Results for crystals that contain magnesium: density, band gap and effective hole mass

The density, band gap and effective hole mass of 10 crystals that contain magnesium were computed at the PBEsol level with VASP 6.6.1. The table below gives the results.

```json
[
  {"crystal": "MgPb2Se2S", "structure": "Immm", "density (g/cm³)": 6.94, "band gap (eV)": 0.6, "hole mass (mₑ)": 0.234},
  {"crystal": "Mg2Zn4Ga3InO12", "structure": "Pm", "density (g/cm³)": 5.38, "band gap (eV)": 0.9, "hole mass (mₑ)": 0.854},
  {"crystal": "Mg3Zn2CdTe6", "structure": "P3m1", "density (g/cm³)": 4.73, "band gap (eV)": 1.1, "hole mass (mₑ)": 0.331},
  {"crystal": "Mg5HgTe3Se2S", "structure": "Cm", "density (g/cm³)": 4.25, "band gap (eV)": 1.3, "hole mass (mₑ)": 0.384},
  {"crystal": "Mg2Zn3O5", "structure": "Cm", "density (g/cm³)": 4.55, "band gap (eV)": 1.5, "hole mass (mₑ)": 0.768},
  {"crystal": "Mg2Zn3Se4S", "structure": "R3m", "density (g/cm³)": 4.25, "band gap (eV)": 1.6, "hole mass (mₑ)": 0.303},
  {"crystal": "Mg8Te7Se", "structure": "Pmm2", "density (g/cm³)": 3.74, "band gap (eV)": 2.1, "hole mass (mₑ)": 0.418},
  {"crystal": "MgZr2PbO6", "structure": "R3m", "density (g/cm³)": 5.89, "band gap (eV)": 2.7, "hole mass (mₑ)": 1.754},
  {"crystal": "MgSc2O4", "structure": "R3m", "density (g/cm³)": 3.50, "band gap (eV)": 2.9, "hole mass (mₑ)": 0.992},
  {"crystal": "MgHfO3", "structure": "C2/m", "density (g/cm³)": 6.75, "band gap (eV)": 4.3, "hole mass (mₑ)": 2.012}
]
```

The effective hole mass was largest for MgHfO3, with 2.012 mₑ, and smallest for MgPb2Se2S, with 0.234 mₑ. A larger band gap tended to go with a larger effective hole mass.

Against this, Mg2Zn3Se4S had a larger band gap than Mg2Zn4Ga3InO12 (1.6 eV and 0.9 eV), while its effective hole mass was smaller (0.303 mₑ and 0.854 mₑ). Averaged over the 5 crystals that contain oxygen, the effective hole mass was 1.276 mₑ, against 0.334 mₑ for the rest.